The table below lists the gap between filled and empty levels and maximum shift of a host atom of 6 point defects in crystals that contain magnesium, which I calculated with PBEsol in Quantum ESPRESSO 7.5.

```json
[
  {"crystal": "MgZn2O3", "crystal structure": "Imm2", "defect": "Zn-on-Mg antisite, +1% biaxial strain in the (100) plane, cell of 30 atoms", "gap between filled and empty levels (eV)": 1.19, "max. shift of a host atom (Å)": 0.016},
  {"crystal": "Sr4MgZnN4", "crystal structure": "Cmmm", "defect": "N vacancy (next to 1 Mg), cell of 29 atoms", "gap between filled and empty levels (eV)": 0.00, "max. shift of a host atom (Å)": 0.168},
  {"crystal": "MgZnO2", "crystal structure": "R-3m", "defect": "Mg-on-Zn antisite, cell of 28 atoms", "gap between filled and empty levels (eV)": 2.74, "max. shift of a host atom (Å)": 0.023},
  {"crystal": "MgZn3O4", "crystal structure": "Pm-3m", "defect": "Zn vacancy, cell of 31 atoms", "gap between filled and empty levels (eV)": 0.00, "max. shift of a host atom (Å)": 0.146},
  {"crystal": "MgGa2O4", "crystal structure": "Imma", "defect": "H interstitial, cell of 29 atoms", "gap between filled and empty levels (eV)": 0.00, "max. shift of a host atom (Å)": 0.251},
  {"crystal": "Mg2SiGeO6", "crystal structure": "R3", "defect": "Si-on-Mg antisite (site 2 of 2), cell of 40 atoms", "gap between filled and empty levels (eV)": 1.91, "max. shift of a host atom (Å)": 0.110}
]
```

The maximum shift of a host atom and the gap between filled and empty levels tended to move in opposite directions: where the maximum shift of a host atom was larger, the gap between filled and empty levels was mostly smaller. One exception was the Mg-on-Zn antisite in MgZnO2: its maximum shift of a host atom was larger than that of the Zn-on-Mg antisite in MgZn2O3 (0.023 Å against 0.016 Å), yet its gap between filled and empty levels was larger (2.74 eV against 1.19 eV).